# Minimum optical phonon frequency, maximum zone-centre phonon frequency without LO shift and Poisson's ratio of crystals that contain phosphorus

For 7 crystals that contain phosphorus, we calculated the minimum optical phonon frequency, maximum zone-centre phonon frequency without LO shift and Poisson's ratio with LDA in Quantum ESPRESSO 7.5, and the results are gathered in the table below.

```
crystal  structure  min. optical phonon at Γ (cm⁻¹)  max. phonon at Γ, no LO shift (cm⁻¹)  Poisson's ratio
Ca2PCl        R-3m                            112.3                                284.20             0.24
In2AsP       I-42d                             55.5                                324.25             0.30
Al3AsP2       P3m1                             76.0                                440.21             0.27
OsP2          Pnnm                            157.1                                542.66             0.21
Al3P2N        P3m1                             88.2                                681.59             0.30
GaBP2        P-4m2                            165.4                                684.01             0.21
GaB2P3        P3m1                            106.0                                761.24             0.22
```

There is a general tendency for the minimum optical phonon frequency to be lower in crystals whose Poisson's ratio is higher. Not every pair follows this. Although Ca2PCl has a higher Poisson's ratio than GaB2P3 (0.24 against 0.22), its minimum optical phonon frequency is higher (112.3 cm⁻¹ against 106.0 cm⁻¹).